Using PET-OMat-S in UPET 0.3.1, we calculate the elastic constant C11, lattice parameter a and elastic constant C33 for each of 7 crystals of space group P-3m1 that contain sulfur. The table shows the values.

```
crystal  C11 (GPa)  a (Å)  C33 (GPa)
Cd3SeS2        109   3.95     108.35
Hf2InS3        108   3.63      35.76
Sr2MgS3         87   4.10      97.90
Zr2InS3        108   3.67      38.11
Ge3SeS2        101   3.90      86.75
La2TeS2         81   4.74      78.88
SnPb2S3         88   4.21      74.35
```

The elastic constant C11 ranges from 81 GPa for La2TeS2 to 109 GPa for Cd3SeS2. The elastic constant C11 tends to fall as the lattice parameter a rises: where the lattice parameter a is larger, the elastic constant C11 is mostly lower. Cd3SeS2 and Hf2InS3 go against this tendency. The lattice parameter a of Cd3SeS2 is larger (3.95 Å against 3.63 Å), yet its elastic constant C11 is higher (109 GPa against 108 GPa).